For 14 crystals of space group Imma, the mean nearest-neighbour distance and density have been calculated with PBE, using VASP. The results are collected in the table below. The mean atomic mass listed in the table is not a result of the calculations but follows directly from the chemical formula.

| crystal | mean nearest-neighbour distance (Å) | density (g/cm³) | mean atomic mass (u) |
|---|---|---|---|
| ZnGeH6 | 1.690 | 2.3 | 18.0 |
| NaMnFeO4 | 1.977 | 4.1 | 28.3 |
| Sc3GaN4 | 2.178 | 4.8 | 32.6 |
| Ca3SiO | 2.513 | 2.6 | 32.9 |
| SrNbO3 | 2.162 | 5.7 | 45.7 |
| TiMoN | 2.045 | 7.2 | 52.6 |
| Si5Sn2 | 2.445 | 3.8 | 54.0 |
| ZrVMn | 2.655 | 7.1 | 65.7 |
| ZrHfS4 | 2.557 | 4.7 | 66.3 |
| BaPbO3 | 2.312 | 7.9 | 78.5 |
| ZrNbMn | 2.708 | 7.7 | 79.7 |
| YZnIn | 2.995 | 6.6 | 89.7 |
| ZrTaMn | 2.719 | 10.4 | 109.0 |
| AgAu | 2.930 | 14.2 | 152.4 |

The values of mean nearest-neighbour distance are bounded by those of YZnIn and ZnGeH6, at 2.995 Å and 1.690 Å respectively. Where the mean atomic mass is higher, the mean nearest-neighbour distance is usually larger too.

This does not hold for TiMoN and Sc3GaN4. The mean atomic mass is 52.6 u for TiMoN and 32.6 u for Sc3GaN4, while the mean nearest-neighbour distance is 2.045 Å and 2.178 Å, so the mean nearest-neighbour distance of TiMoN is smaller. For the series ZrVMn 2.655 Å, ZrNbMn 2.708 Å, ZrTaMn 2.719 Å, which changes one element down a group, the mean nearest-neighbour distance grows at each step without interruption.